Data on crystals that contain gallium: effective electron mass, formation energy and density

Calculations with PBE in Quantum ESPRESSO provided the effective electron mass, formation energy and density for the 11 crystals that contain gallium in the following table.

| crystal | electron mass (mₑ) | formation energy (eV/atom) | density (g/cm³) |
|---|---|---|---|
| GaIn2P3 (P3m1) | 0.052 | -0.273 | 4.412 |
| GaInP2 (P-4m2) | 0.067 | -0.311 | 4.334 |
| AlGaInP3 (P3m1) | 0.126 | -0.398 | 3.728 |
| YGa5N6 (P3m1) | 0.165 | -0.536 | 5.650 |
| MgGa4CdO8 (F-43m) | 0.234 | -1.848 | 5.666 |
| ScAl2GaN4 (P3m1) | 0.262 | -1.161 | 3.930 |
| SrLi3GaTe4 (P-43m) | 0.270 | -0.733 | 3.960 |
| Al3GaO6 (R3) | 0.371 | -2.685 | 4.500 |
| AlGaCu2O4 (P2/m) | 0.548 | -1.661 | 5.518 |
| LiGaF4 (R-3m) | 0.594 | -2.532 | 4.004 |
| LaGa2BiO6 (R3) | 0.660 | -2.046 | 7.856 |

Across the table, formation energy and effective electron mass tend to move in opposite directions: where the formation energy is higher, the effective electron mass is mostly smaller. This does not hold for SrLi3GaTe4 and MgGa4CdO8. The formation energy of SrLi3GaTe4 is higher (-0.733 eV/atom against -1.848 eV/atom), while its effective electron mass is larger (0.270 mₑ against 0.234 mₑ).

As calculated with PBE, volumes are usually slightly above measured values, so the densities are slightly low.